Films with (10-10) faces, with calculated mean nearest-neighbour distance and surface energy

Listed here are 13 films with (10-10) faces together with their mean nearest-neighbour distance and surface energy. The values were computed with MACE-MPA-0+D3(BJ) in MACE.

```
crystal	crystal structure	film	mean nearest-neighbour distance (Å)	surface energy (J/m²)
GaN(10-10)	wurtzite	5.5 Å	1.853	1.78
AlN(10-10)	wurtzite	10.8 Å	1.848	2.48
MgZnCdTe3(10-10)	P6_3mc	11.6 Å	2.712	0.34
RhAgO2(10-10)	P6_3/mmc	5.3 Å	2.023	1.12
ZnO(10-10)	wurtzite	11.4 Å	1.944	1.21
Al3GaIn2N6(10-10)	P31m	9.9 Å	1.911	1.84
Al3In3Sb2AsP3(10-10)	P31m	12.6 Å	2.478	0.44
Sn3N4(10-10)	P6_3/m	7.6 Å	2.030	1.33
BaNaP(10-10)	P-62m	13.6 Å	3.009	0.80
InN(10-10)	wurtzite	6.1 Å	2.107	1.49
InCuO2(10-10)	R-3m	4.8 Å	1.905	1.50
YAuO2(10-10)	P6_3/mmc	12.2 Å	2.084	1.03
CdTe(10-10)	wurtzite	4.0 Å	2.786	0.29
```

As a tendency, the crystals whose mean nearest-neighbour distance is larger show a lower surface energy. Compared with RhAgO2(10-10), InN(10-10) has a larger mean nearest-neighbour distance, 2.107 Å against 2.023 Å. Its surface energy, however, is higher: 1.49 J/m² against 1.12 J/m². The highest surface energy in the table is that of AlN(10-10), at 2.48 J/m², and the lowest is that of CdTe(10-10), at 0.29 J/m².